**Crystals that contain selenium: band gaps**

For 10 crystals that contain selenium, we calculated band gaps with r2SCAN+D3(BJ), using the unnamed code. The results are given in the following table. The crystal structures used here had been relaxed beforehand with r2SCAN. The mean atomic mass requires no calculation of the crystal. It is obtained from the formula alone.

```
crystal     structure  mean atomic mass (u)  band gap (eV)
Zn4CdTe4Se       R-3m                  96.3            0.0
HfGeSe4        I4_1/a                  94.5            0.0
LaNbSe4        I4_1/a                  91.3            1.1
RbTe2Se6         R-3m                  90.5            0.0
GaAuSiSe4         I-4                  87.2            1.5
Nb4VSe8      P6_3/mmc                  81.1            0.0
Mg4CdTe4Se       R-3m                  79.9            0.4
ZnCdSeS           R3m                  72.2            1.1
GaCuSiSe4         I-4                  68.2            1.9
MgSe         wurtzite                  51.6            3.4
```

The mean band gap is 1.3 eV for the crystals outside the group of 3 that contain tellurium, and 0.1 eV within that group. The band gap and the mean atomic mass tend to move in opposite directions: a larger band gap usually comes with a lower mean atomic mass.

Against this trend, LaNbSe4 has a larger band gap than Nb4VSe8 (1.1 eV versus 0.0 eV), and still the mean atomic mass of LaNbSe4 is higher: 91.3 u against 81.1 u. A further exception appears for GaAuSiSe4 and Mg4CdTe4Se. Here GaAuSiSe4 has a larger band gap, 1.5 eV compared with 0.4 eV, but a mean atomic mass that is higher, 87.2 u compared with 79.9 u.